Listed are 10 sheets that contain gold together with their minimum direct gap, ionisation energy and electron affinity. The numbers come from calculations with PBE, run in VASP 6.6.1.

| crystal | minimum direct gap (eV) | ionisation energy (eV) | electron affinity (eV) |
|---|---|---|---|
| MgAu2SiS4 | 2.0 | 5.41 | 3.4 |
| ZnAu2SiS4 | 1.7 | 5.26 | 3.6 |
| CuAuCl2O4 | 0.9 | 6.83 | 6.0 |
| Au2SO4 | 2.1 | 5.93 | 4.2 |
| Au2HgSiS4 | 1.0 | 5.48 | 4.5 |
| GaAuBr4 | 0.7 | 5.49 | 4.8 |
| AuI | 2.4 | 5.03 | 2.8 |
| CuAuO4F2 | 1.1 | 7.01 | 5.9 |
| AuCl | 2.4 | 5.71 | 3.3 |
| CuAuBr2O4 | 0.7 | 6.54 | 5.8 |

Among these crystals, 3 contain copper. Their mean minimum direct gap is 0.9 eV, while the rest have a mean minimum direct gap of 1.8 eV. Crystals with a larger minimum direct gap tend to have a smaller electron affinity, though the trend has exceptions. The trend does not hold for CuAuO4F2 compared with GaAuBr4. Although CuAuO4F2 has the larger minimum direct gap, 1.1 eV against 0.7 eV, its electron affinity of 5.9 eV is larger than the 4.8 eV of GaAuBr4.